**The Young's modulus, formation energy and linear thermal expansion coefficient at 300 K of crystals of space group Pm-3m**

With PET-OMAD-S in UPET 0.3.1, the Young's modulus, formation energy and linear thermal expansion coefficient at 300 K were calculated for 11 crystals of space group Pm-3m, and the table collects the results.

| crystal | Young's modulus (GPa) | formation energy (eV/atom) | linear thermal expansion at 300 K (×10⁻⁶/K) |
|---|---|---|---|
| K4ICl3 | 22 | -1.8444 | 48.07 |
| Ti3InC | 201 | -0.6300 | 7.50 |
| ZrNb3C4 | 378 | -0.7199 | 6.54 |
| YPb3S4 | 56 | -0.8835 | 20.68 |
| HfTi3N4 | 383 | -1.9313 | 8.62 |
| Zr3TaC4 | 390 | -0.9107 | 6.52 |
| Y4Sb3P | 97 | -1.2552 | 15.14 |
| Na4ICl3 | 32 | -1.6689 | 45.64 |
| TaNb3C4 | 355 | -0.6449 | 7.64 |
| Ti3NbC4 | 403 | -0.8867 | 7.49 |
| Lu3InN | 159 | -1.0387 | 9.37 |

On the whole, the Young's modulus falls as the linear thermal expansion coefficient at 300 K rises, though not in every case. An exception is HfTi3N4: its linear thermal expansion coefficient at 300 K is larger than that of Ti3InC (8.62 ×10⁻⁶/K against 7.50 ×10⁻⁶/K), yet its Young's modulus is higher (383 GPa against 201 GPa). Nearly equal in linear thermal expansion coefficient at 300 K (7.50 ×10⁻⁶/K and 7.49 ×10⁻⁶/K), Ti3InC and Ti3NbC4 differ clearly in Young's modulus (201 GPa and 403 GPa). In the table, the largest linear thermal expansion coefficient at 300 K belongs to K4ICl3 (48.07 ×10⁻⁶/K) and the smallest linear thermal expansion coefficient at 300 K to Zr3TaC4 (6.52 ×10⁻⁶/K).